## Calculated longitudinal speed of sound, elastic constant C12, density of states near the Fermi level and Debye temperature for crystals of two elements

We calculate the longitudinal speed of sound, elastic constant C12, density of states near the Fermi level and Debye temperature of 13 crystals of two elements with r2SCAN, running the unnamed code, and collect the results in this table.

| crystal | longitudinal speed of sound (km/s) | C12 (GPa) | DOS within 0.2 eV of the Fermi level (states/eV per atom) | elastic Debye temperature (K) |
|---|---|---|---|---|
| CuIr (P4/mmm) | 4.650 | 211.6 | 1.488 | 307.70 |
| ThIr2 (cubic Laves) | 4.231 | 177.7 | 0.911 | 265.11 |
| Au4W (I4/m) | 3.483 | 173.8 | 0.908 | 168.84 |
| Ni7Pd (Fm-3m) | 5.844 | 155.5 | 1.191 | 472.73 |
| TaNb2 (cubic Laves) | 4.955 | 143.8 | 0.706 | 295.63 |
| TaNb6 (I4/mmm) | 4.757 | 138.3 | 1.473 | 230.04 |
| CoGe2 (I4/mcm) | 5.538 | 67.8 | 0.395 | 422.99 |
| ThSn3 (Cu3Au type) | 3.536 | 60.7 | 0.703 | 203.27 |
| SrSi2 (CdI2 type) | 5.744 | 46.3 | 0.173 | 389.91 |
| GeSn (zinc blende) | 4.306 | 37.5 | 0.015 | 273.94 |
| LiAl (Fd-3m) | 7.699 | 35.8 | 0.135 | 625.88 |
| Ge3Sn5 (P-43m) | 4.099 | 35.5 | 0.028 | 253.23 |
| Li3Cu (Cu3Au type) | 4.281 | 23.3 | 0.342 | 301.89 |

Crystals with a higher longitudinal speed of sound mostly have a higher Debye temperature as well. TaNb6 and Li3Cu run against this tendency: TaNb6 has the higher longitudinal speed of sound (4.757 km/s against 4.281 km/s), yet its Debye temperature is lower (230.04 K against 301.89 K). The 3 crystals that contain tin have a mean longitudinal speed of sound of 3.980 km/s. The others average 5.118 km/s. At 7.699 km/s, the longitudinal speed of sound of LiAl is the highest in the table. Au4W sits at the other end with 3.483 km/s.